# Crystals that contain sulfur: formation energy and density of states near the Fermi level

For 6 crystals that contain sulfur, the formation energy and density of states near the Fermi level were calculated with PBE+D3(BJ). The calculations were run in GPAW, and the results are collected in the table below. Unlike the other columns, the mean atomic mass comes from the formula alone.

| crystal | structure | mean atomic mass (u) | formation energy (eV/atom) | DOS within 0.2 eV of the Fermi level (states/eV per atom) |
|---|---|---|---|---|
| HfSnSe2S2 | C2/m | 87 | -0.910 | 0.2 |
| TaMo2Se3S3 | P3m1 | 78 | -0.888 | 0.3 |
| PtIrTe2S2 | Cm | 118 | -0.364 | 0.3 |
| VSn2S6 | C2/m | 53 | -0.604 | 0.4 |
| NbWSe2S2 | P3m1 | 83 | -0.878 | 0.5 |
| TaMoSe2S2 | Pm | 83 | -0.906 | 0.5 |

The formation energy ranges from -0.910 eV/atom for HfSnSe2S2 to -0.364 eV/atom for PtIrTe2S2. No clear trend connects the formation energy with the density of states near the Fermi level here.